For each of 15 crystals of space group C2/m, the table gives formation energy and mean nearest-neighbour distance. The values come from calculations with PBEsol, carried out in CP2K.

| crystal | formation energy (eV/atom) | mean nearest-neighbour distance (Å) |
|---|---|---|
| Sc2Si2O7 | −3.224 | 1.719 |
| MgV2O6 | −2.466 | 1.745 |
| V2Cd2O7 | −1.989 | 1.811 |
| MgNb2O6 | −2.698 | 1.884 |
| HfTi2TaO8 | −3.197 | 1.984 |
| Zr2HfN3 | −2.071 | 2.238 |
| Co2NiPtSi8 | −0.505 | 2.310 |
| Hf6Al2CN | −0.889 | 2.366 |
| HfTi3S8 | −1.356 | 2.386 |
| TiSn3Se4S4 | −0.503 | 2.564 |
| VW2Si6 | −0.428 | 2.569 |
| NbW2Si6 | −0.440 | 2.629 |
| In2Pd3Bi2 | −0.334 | 2.783 |
| Sn6Te3Se2S | −0.385 | 3.033 |
| KHgTe | −0.590 | 3.060 |

Where the mean nearest-neighbour distance is larger, the formation energy is mostly higher as well. Against the trend, KHgTe, although its mean nearest-neighbour distance (3.060 Å) is larger than that of VW2Si6 (2.569 Å), has a formation energy of −0.590 eV/atom, which is lower than the −0.428 eV/atom of VW2Si6.

Likewise, HfTi2TaO8 has a larger mean nearest-neighbour distance than MgV2O6 (1.984 Å and 1.745 Å), but a lower formation energy (−3.197 eV/atom and −2.466 eV/atom). The formation energy is highest for In2Pd3Bi2 (−0.334 eV/atom) and lowest for Sc2Si2O7 (−3.224 eV/atom).